Elastic constant C12, elastic constant C33, elastic constant C13 and density in crystals of three elements

Here we collect the elastic constant C12, elastic constant C33, elastic constant C13 and density of 6 crystals of three elements. The values come from calculations with r2SCAN, run in the unnamed code.

```
crystal	C12 (GPa)	C33 (GPa)	C13 (GPa)	density (g/cm³)
HfMo3N4 (P-6m2)	215.8	541.8	212	10.4
AlGaO3 (R32)	179.4	433.6	131	5.3
GeSnO2 (P4mm)	106.6	33.5	9	5.8
BiVO4 (P4/nbm)	98.2	232.4	113	7.1
CaSnO2 (P4mm)	77.0	28.8	17	4.4
Li8GeO6 (P6_3cm)	46.7	148.2	46	2.7
```

In this table, the density of HfMo3N4 is the highest, at 10.4 g/cm³. That of Li8GeO6 is the lowest, at 2.7 g/cm³. In most cases, a higher elastic constant C12 comes with a higher density. AlGaO3 and BiVO4 go against this trend. AlGaO3 has the higher elastic constant C12 of the two, 179.4 GPa against 98.2 GPa. Yet its density is lower: 5.3 g/cm³ against 7.1 g/cm³.